This table holds gap between filled and empty levels and distance to the site's neighbours of 7 oxygen-doped crystals that contain sulfur, all worked out by calculation in VASP with r2SCAN.

```
crystal   crystal structure                            defect  gap between filled and empty levels (eV)  mean distance to neighbours (Å)
CuCSN                P6_3mc         O-doped, cell of 32 atoms                                     0.000                             1.21
ZrSiS                P4/nmm         O-doped, cell of 24 atoms                                     0.000                             2.57
ScZrAgS4               Imma         O-doped, cell of 28 atoms                                     0.860                             2.30
AgGaS2                I-42d         O-doped, cell of 32 atoms                                     1.377                             2.18
SnS2                      –  O-doped, sheet, cell of 36 atoms                                     1.887                             2.16
AlAgS2                I-42d         O-doped, cell of 32 atoms                                     2.257                             2.46
ZnS             zinc blende         O-doped, cell of 32 atoms                                     2.280                             2.05
```

In this set, the distance to the site's neighbours does not follow the gap between filled and empty levels in any clear way.